We calculate the volume per atom and maximum zone-centre phonon frequency without LO shift of 12 crystals of space group C2/m with SevenNet-l3i5, using SevenNet, and collect the results in the table below.

| crystal | volume per atom (Å³) | max. phonon at Γ, no LO shift (cm⁻¹) |
|---|---|---|
| Ta8Ag2O21 | 11.7 | 887.5 |
| Ba4Mg2P3Cl3 | 31.7 | 435.9 |
| HfSn3O8 | 12.7 | 735.0 |
| Ce3ZrO8 | 13.0 | 564.0 |
| TaPb2SbS6 | 25.0 | 377.6 |
| Ti2TaVC4 | 10.2 | 733.0 |
| Fe3Co2Pd5 | 13.7 | 263.2 |
| TaPb2AsS6 | 23.5 | 389.9 |
| TaPb2BiS6 | 25.6 | 390.8 |
| Li2AlGaO4 | 8.8 | 602.0 |
| Y4PClO4 | 17.5 | 546.3 |
| InCuO | 17.1 | 663.1 |

Crystals with a larger volume per atom mostly have a lower maximum zone-centre phonon frequency without LO shift. The tendency does not hold for Ba4Mg2P3Cl3 and Fe3Co2Pd5. With 31.7 Å³ against 13.7 Å³, Ba4Mg2P3Cl3 has the larger volume per atom, yet its maximum zone-centre phonon frequency without LO shift (435.9 cm⁻¹) is higher than that of Fe3Co2Pd5 (263.2 cm⁻¹). Of all crystals in the table, Ta8Ag2O21 has the highest maximum zone-centre phonon frequency without LO shift (887.5 cm⁻¹) and Fe3Co2Pd5 the lowest (263.2 cm⁻¹).